Effective electron mass and mean nearest-neighbour distance across crystals that contain oxygen

Here 10 crystals that contain oxygen appear with their effective electron mass and mean nearest-neighbour distance, each computed with MS-PBEl using VASP.

| crystal | electron mass (mₑ) | mean nearest-neighbour distance (Å) |
|---|---|---|
| Sr2AgAuO4 (C2/m) | 1.236 | 2.1816 |
| Sr2CuAuO4 (C2/m) | 1.601 | 2.1038 |
| SrMoTeO6 (P312) | 2.166 | 2.0408 |
| SrMnTeO6 (P312) | 0.961 | 1.9918 |
| CaAlAsO (P6_3mc) | 0.318 | 2.0946 |
| AgSiBO4 (I-4) | 0.496 | 1.6376 |
| BaTiO3 (P4mm) | 0.664 | 2.1214 |
| BaZrO3 (cubic perovskite) | 0.517 | 2.2880 |
| Sc2TaNbO8 (Immm) | 0.967 | 2.0038 |
| MgVO2 (C2/m) | 0.387 | 2.1071 |

AgSiBO4 shows the smallest mean nearest-neighbour distance, 1.6376 Å, and BaZrO3 the largest, 2.2880 Å. The table reveals no clear link between the mean nearest-neighbour distance and the effective electron mass. The mean nearest-neighbour distance barely separates Sr2CuAuO4 (2.1038 Å) from CaAlAsO (2.0946 Å), while the effective electron mass does: 1.601 mₑ against 0.318 mₑ.